Crystals of space group Pmma that contain tin and their lattice parameter c, volume per atom and formation energy

The following table gives the lattice parameter c, volume per atom and formation energy for 9 crystals of space group Pmma that contain tin. Every entry is the result of a SevenNet-l3i5 calculation performed with SevenNet.

| crystal | c (Å) | volume per atom (Å³) | formation energy (eV/atom) |
|---|---|---|---|
| Si3Sn | 5.783 | 23.6 | 0.11 |
| SiSn | 6.163 | 27.3 | 0.13 |
| GeSn | 6.257 | 29.2 | 0.03 |
| NiCuSn2 | 7.132 | 18.2 | -0.13 |
| Sr6GeSnO2 | 7.282 | 27.1 | -1.47 |
| CuAuSn2 | 7.465 | 21.6 | -0.08 |
| CuAgSn2 | 7.627 | 21.6 | 0.02 |
| SnSiO4 | 8.482 | 22.6 | -1.95 |
| ZnCdSnO4 | 9.112 | 13.4 | -1.42 |

No crystal in the table exceeds ZnCdSnO4 in lattice parameter c (9.112 Å), and none falls below Si3Sn (5.783 Å). On the whole, crystals with a higher formation energy have a smaller lattice parameter c, although there are exceptions. Consider CuAgSn2 and NiCuSn2. The formation energy is 0.02 eV/atom for CuAgSn2 and -0.13 eV/atom for NiCuSn2, so CuAgSn2 has the higher formation energy. Its lattice parameter c, however, is larger: 7.627 Å, as against 7.132 Å. The 3 crystals that contain oxygen have a mean lattice parameter c of 8.292 Å, the others one of 6.738 Å.